**Table of minimum direct gaps for crystals of space group Cmc2_1**

The table lists the minimum direct gaps of 6 crystals of space group Cmc2_1, calculated with WC in Quantum ESPRESSO 7.5. The structures were relaxed beforehand with PBEsol, a different method. Unlike the other columns, the mean atomic mass is taken from the formula.

| crystal | mean atomic mass (u) | minimum direct gap (eV) |
|---|---|---|
| Ba2PbBi2 | 180 | 0.3 |
| Ba2PbSb2 | 145 | 0.5 |
| Ba2PbAs2 | 126 | 0.5 |
| YInPb2Se5 | 113 | 1.3 |
| Ba2PbP2 | 109 | 0.7 |
| BaMo2Se2O11 | 41 | 2.5 |

Where the mean atomic mass is higher, the minimum direct gap is usually smaller. One exception is YInPb2Se5 compared with Ba2PbP2: a higher mean atomic mass (113 u against 109 u), but a larger minimum direct gap (1.3 eV against 0.7 eV). Of all entries, BaMo2Se2O11 has the largest minimum direct gap (2.5 eV) and Ba2PbBi2 the smallest minimum direct gap (0.3 eV).